Below are surface energy, mean nearest-neighbour distance and work function of 9 films that contain gold. None of the values is measured. They were computed in Quantum ESPRESSO with PBE.

| crystal | crystal structure | film | surface energy (J/m²) | mean nearest-neighbour distance (Å) | work function (eV) |
|---|---|---|---|---|---|
| CoAuSi2(010) | Pmn2_1 | 16.4 Å | 1.15 | 2.350 | 4.83 |
| MnAlAu2(110) | Heusler | 9.0 Å | 0.97 | 2.750 | 4.62 |
| Au2Pd(001) | I4/mmm | 6.0 Å | 0.96 | 2.827 | 5.18 |
| Mg3Au(0001) | P6_3/mmc | 4.3 Å | 0.81 | 2.769 | 2.96 |
| Au3Bi(100) | Pmmn | 4.6 Å | 0.67 | 2.821 | 5.06 |
| CuAuSnBi(11-20) | P3m1 | 6.7 Å | 0.57 | 2.705 | 4.44 |
| AuSn4(001) | Ccce | 9.8 Å | 0.42 | 2.826 | 4.30 |
| Au2Ge2Te5(11-20) | P-3m1 | 6.3 Å | 0.28 | 2.726 | 4.63 |
| Li2NiAuO4(100) | I-4m2 | 8.6 Å | 0.11 | 1.975 | 5.04 |

No clear trend links the surface energy to the mean nearest-neighbour distance here. No crystal here exceeds CoAuSi2(010) in surface energy, at 1.15 J/m². None falls below Li2NiAuO4(100), at 0.11 J/m².